Effective electron mass and minimum direct gap of crystals of four elements from calculation

For 15 crystals of four elements, the effective electron mass and minimum direct gap listed here were calculated with PBE, using FLEUR. The structures used here had been relaxed beforehand with PBEsol.

\begin{tabular}{lrr}
\hline
crystal & electron mass (mₑ) & minimum direct gap (eV) \\
\hline
LaLuAl2O6 (R32) & 1.773 & 5.01 \\
ZrHfN2F2 (P-4m2) & 1.237 & 3.68 \\
ZnAl4CdO8 (F-43m) & 0.329 & 3.29 \\
Cs2NaInCl6 (Fm-3m) & 0.439 & 3.19 \\
Ba2TaBiO6 (R-3) & 0.495 & 2.58 \\
LuYSc2O6 (P4/mmm) & 0.539 & 2.51 \\
Li2WGeO6 (P4/m) & 0.385 & 2.33 \\
ScAlInN3 (Cm) & 0.482 & 1.81 \\
ScGaInN3 (P3m1) & 0.383 & 1.80 \\
Ba2TaSbO6 (R-3) & 0.469 & 1.79 \\
BaSrIN (R3m) & 0.545 & 1.56 \\
LaMg2Te3F (P-6m2) & 0.384 & 1.44 \\
Sc2AlInN4 (P4/mmm) & 0.292 & 0.86 \\
CsSr2AsCl2 (P-6m2) & 0.292 & 0.56 \\
ZnCd2Te2Se (P3m1) & 0.064 & 0.45 \\
\hline
\end{tabular}

Of the crystals listed, LaLuAl2O6 has the largest effective electron mass, 1.773 mₑ, and ZnCd2Te2Se the smallest, 0.064 mₑ. Where the minimum direct gap is larger, the effective electron mass is usually larger too. An exception appears with ZnAl4CdO8 and BaSrIN. Although ZnAl4CdO8 has the larger minimum direct gap (3.29 eV against 1.56 eV), its effective electron mass of 0.329 mₑ is smaller than the 0.545 mₑ of BaSrIN.